The table below lists the work function, surface energy and density of states near the Fermi level of 14 films that contain titanium, all calculated with r2SCAN in the unnamed plane-wave code.

```
crystal	crystal structure	film	work function (eV)	surface energy (J/m²)	DOS within 0.2 eV of the Fermi level (states/eV per atom)
TiNbO4(100)	Cmmm	16.6 Å	4.67	0.9	0.5
TiTaNb2C4(110)	P4mm	6.6 Å	3.45	1.6	0.3
TiNbC2(110)	P4/mmm	11.0 Å	3.72	1.6	0.3
TiTaSi2Ge2(100)	C2	8.5 Å	4.27	1.7	0.5
TiAl(110)	P4/mmm	12.0 Å	4.13	1.8	0.9
TiAlCu2(110)	Heusler	8.4 Å	4.62	1.9	0.6
TiSi2(001)	Fddd	6.4 Å	3.78	2.0	0.8
TiNbSi4(010)	Amm2	3.5 Å	4.71	2.1	0.7
Zr3TiN2(010)	Amm2	7.7 Å	3.34	2.3	0.7
Ti6NO(10-11)	P-31c	8.0 Å	3.22	2.4	0.9
TiSi(001)	Pnma	10.0 Å	4.12	2.6	0.8
Ti4AlRu5(101)	P4/mmm	6.0 Å	3.56	3.0	0.4
TiW7(010)	Cmmm	6.7 Å	4.87	3.4	1.0
TiW2CN2(11-20)	P-6m2	8.6 Å	4.49	3.5	0.5
```

Knowing the work function of a crystal in this table tells you little about its density of states near the Fermi level.